# Computed maximum atomic spin moment, density, mean nearest-neighbour distance and formation energy for crystals that contain lithium

Below are 13 crystals that contain lithium with their maximum atomic spin moment, density, mean nearest-neighbour distance and formation energy, calculated with PBE using VASP.

| crystal | structure | max. spin moment of an atom (μB) | density (g/cm³) | mean nearest-neighbour distance (Å) | formation energy (eV/atom) |
|---|---|---|---|---|---|
| Li2GdIn | Heusler | 6.83 | 5.7 | 2.9960 | -0.304 |
| LiMnF3 | P6_322 | 4.59 | 3.5 | 2.0417 | -2.582 |
| Cs2LiFeF6 | P-3m1 | 4.12 | 4.0 | 2.2245 | -2.635 |
| Li2MnFeO4 | P2 | 3.71 | 4.3 | 2.0015 | -1.714 |
| LiMn2AgO4 | P2/m | 3.58 | 5.4 | 2.0051 | -1.398 |
| LiCrSeS | R3m | 2.95 | 4.1 | 2.4989 | -0.906 |
| LiNd2AgAs4 | P-4m2 | 2.91 | 6.9 | 2.8111 | -0.901 |
| Li2TaOsO6 | R3 | 1.80 | 7.5 | 1.9747 | -1.984 |
| LiV2O4 | P2_1/m | 1.40 | 3.7 | 1.9350 | -2.297 |
| LiZnAl4Fe2Ni4 | Pm | 1.33 | 6.1 | 2.4677 | -0.373 |
| LiMoP2O8 | P3 | 0.89 | 2.6 | 1.5890 | -2.075 |
| NaLiTi4O8 | F-43m | 0.08 | 3.7 | 2.0268 | -2.813 |
| LiCo6P4 | P-6m2 | 0.00 | 6.5 | 2.2587 | -0.662 |

The highest density belongs to Li2TaOsO6 (7.5 g/cm³), the lowest density to LiMoP2O8 (2.6 g/cm³). On the whole, the density and the formation energy rise together, though not in every case. Li2TaOsO6 and Li2GdIn run the other way. The density of Li2TaOsO6, at 7.5 g/cm³, is higher than the 5.7 g/cm³ of Li2GdIn, yet the formation energy of Li2TaOsO6 is lower, at -1.984 eV/atom against -0.304 eV/atom. Cs2LiFeF6 and LiMoP2O8 break the pattern too. With 4.0 g/cm³, Cs2LiFeF6 has the higher density of the two, while LiMoP2O8 has 2.6 g/cm³. Even so, Cs2LiFeF6 has the lower formation energy: -2.635 eV/atom, compared with -2.075 eV/atom for LiMoP2O8.

With PBE, expect slightly larger volumes than measured, and therefore slightly lower densities.